**On the volume per atom and Poisson's ratio of crystals that contain nickel**

For 11 crystals that contain nickel, the volume per atom and Poisson's ratio were calculated with PET-OMat-S using UPET 0.3.1, and the results are gathered in the following table.

```json
[
  {"crystal": "In2Ni3Sb2 (C2/m)", "volume per atom (Å³)": 18.2, "Poisson's ratio": 0.31},
  {"crystal": "Zn4Ni (Im-3m)", "volume per atom (Å³)": 17.0, "Poisson's ratio": 0.28},
  {"crystal": "NiPtGe (I-4m2)", "volume per atom (Å³)": 15.4, "Poisson's ratio": 0.40},
  {"crystal": "Ti2Ni2SiGe (R3m)", "volume per atom (Å³)": 14.8, "Poisson's ratio": 0.26},
  {"crystal": "NiCu4Ag3 (Pmm2)", "volume per atom (Å³)": 13.9, "Poisson's ratio": 0.38},
  {"crystal": "Al4Ni3Ag (P4/mmm)", "volume per atom (Å³)": 13.1, "Poisson's ratio": 0.32},
  {"crystal": "Ta4Co7Ni (C2/m)", "volume per atom (Å³)": 12.7, "Poisson's ratio": 0.28},
  {"crystal": "Ni7RuSi8 (Cm)", "volume per atom (Å³)": 12.4, "Poisson's ratio": 0.32},
  {"crystal": "AlCo2Ni (Pmmm)", "volume per atom (Å³)": 11.4, "Poisson's ratio": 0.32},
  {"crystal": "Co2Ni6Si3Ge (P3m1)", "volume per atom (Å³)": 11.1, "Poisson's ratio": 0.37},
  {"crystal": "FeNi2 (P2/m)", "volume per atom (Å³)": 11.1, "Poisson's ratio": 0.28}
]
```

For the crystals considered here, knowing the volume per atom says little about the Poisson's ratio, as no consistent relation between them can be seen.